For 16 crystals of three elements, I calculated the formation energies with PBEsol as implemented in VASP. The results are collected in the following table. Unlike the other columns, the mean atomic mass was not calculated but obtained from the formula.

```
crystal    structure  formation energy (eV/atom)  mean atomic mass (u)
La4Bi3Sb       Pm-3m                      -1.101                163.04
Pb4SeS3       I4/mmm                      -0.542                125.49
CoAuSn4       P4/mmm                      -0.135                121.79
Fe3Co2Pt3      P-4m2                      -0.092                108.83
YPd2Sn       Heusler                      -0.897                105.11
In3AsP2           Pm                      -0.196                 80.22
ZrHfC2         P-6m2                      -0.813                 73.43
NbCrGe         P-62m                      -0.330                 72.51
RbZn4As3      P4/mmm                      -0.260                 71.47
Hf2Mo3C5        R-3m                      -0.409                 70.49
Hf3Ti2O10     I4/mmm                      -3.307                 52.75
HfNb3O8         R-3m                      -2.748                 48.77
KAsO2           R-3m                      -1.137                 36.50
Ti2SiC        Pmc2_1                      -0.570                 33.96
Mg8Si3Sn       Pm-3m                      -0.159                 33.12
Li3AgH4         R-3m                      -0.258                 16.59
```

The formation energy ranges from -3.307 eV/atom for Hf3Ti2O10 to -0.092 eV/atom for Fe3Co2Pt3. The mean atomic mass and the formation energy do not appear to be related in any clear way here. The mean formation energy is -2.397 eV/atom among the 3 crystals that contain oxygen and -0.443 eV/atom among the others.